Maximum zone-centre phonon frequency without LO shift, formation energy, volume per atom and c-axis lattice thermal conductivity at 300 K of crystals of space group P-4m2

Listed here are 9 crystals of space group P-4m2 together with their maximum zone-centre phonon frequency without LO shift, formation energy, volume per atom and c-axis lattice thermal conductivity at 300 K, each obtained from an r2SCAN calculation in the unnamed plane-wave code.

```
crystal     max. phonon at Γ, no LO shift (cm⁻¹)  formation energy (eV/atom)  volume per atom (Å³)  c-axis lattice thermal conductivity at 300 K (W/(m K))
Cd4Te3Se                                   169.7                     -0.6066                 33.56                                                       4
AlGaIn2Sb4                                 315.0                     -0.2267                 32.05                                                      13
InCuTe2                                    178.2                     -0.3627                 30.36                                                       7
In3AsP2                                    326.2                     -0.3759                 26.64                                                      27
InCuSe2                                    207.9                     -0.5553                 24.59                                                       7
Zn3CdSe4                                   230.6                     -0.8149                 24.15                                                       6
AlGaIn2P4                                  430.0                     -0.4844                 22.93                                                      30
Ga3AsP2                                    380.5                     -0.4968                 21.05                                                      30
MgZnO2                                     541.2                     -2.2337                 11.80                                                      35
```

The c-axis lattice thermal conductivity at 300 K ranges from 4 W/(m K) for Cd4Te3Se to 35 W/(m K) for MgZnO2. As a rule, though with exceptions, a crystal whose maximum zone-centre phonon frequency without LO shift is higher also has a higher c-axis lattice thermal conductivity at 300 K. Compare Zn3CdSe4 with InCuTe2. The former has the higher maximum zone-centre phonon frequency without LO shift, 230.6 cm⁻¹ against 178.2 cm⁻¹, but its c-axis lattice thermal conductivity at 300 K is lower, 6 W/(m K) against 7 W/(m K). The 3 crystals that contain selenium have a mean c-axis lattice thermal conductivity at 300 K of 6 W/(m K), while the remaining ones average 24 W/(m K).